### A table of distance to the site's neighbours and maximum gap near the Fermi level for aluminium-doped crystals

All values in the table are calculated results: the distance to the site's neighbours and maximum gap near the Fermi level of 12 aluminium-doped crystals, obtained with PBEsol in the unnamed plane-wave code.

```
crystal     crystal structure                      defect  mean distance to neighbours (Å)  max. gap near the Fermi level (eV)
Zn6Te3SeS2               P31m  Al-doped, cell of 36 atoms                             2.49                                 0.3
GaAgSe2                 I-42d  Al-doped, cell of 40 atoms                             2.41                                 0.3
Si3Ge5Sn2                  C2  Al-doped, cell of 30 atoms                             2.47                                 0.4
MgCoGeO4                 Imma  Al-doped, cell of 28 atoms                             1.94                                 0.6
YSc2Ga2N5                R-3m  Al-doped, cell of 30 atoms                             2.13                                 0.8
TiSiC2                    R3m  Al-doped, cell of 28 atoms                             2.04                                 1.3
MgZnO2                 P4/mmm  Al-doped, cell of 32 atoms                             1.99                                 1.4
GaN               zinc blende  Al-doped, cell of 32 atoms                             1.90                                 1.8
GaBiTeO6                 P312  Al-doped, cell of 54 atoms                             1.92                                 2.3
SiGe5N8                    Pm  Al-doped, cell of 28 atoms                             1.86                                 2.5
Mg2ZnO3                  P2/m  Al-doped, cell of 48 atoms                             1.97                                 2.5
Th2SiGeO8               I-4m2  Al-doped, cell of 48 atoms                             1.77                                 4.4
```

Al-doped MgCoGeO4 and Al-doped GaBiTeO6 have nearly the same distance to the site's neighbours (1.94 Å and 1.92 Å), but their maximum gaps near the Fermi level are clearly different (0.6 eV and 2.3 eV). Crystals with a larger distance to the site's neighbours mostly have a smaller maximum gap near the Fermi level.

One case that goes against this is Al-doped Mg2ZnO3 compared with Al-doped GaN. With a distance to the site's neighbours of 1.97 Å against 1.90 Å, Al-doped Mg2ZnO3 has the larger distance to the site's neighbours, but its maximum gap near the Fermi level of 2.5 eV is larger than the 1.8 eV of Al-doped GaN. The 5 crystals that contain oxygen have a mean maximum gap near the Fermi level of 2.2 eV, compared with 1.1 eV for the others.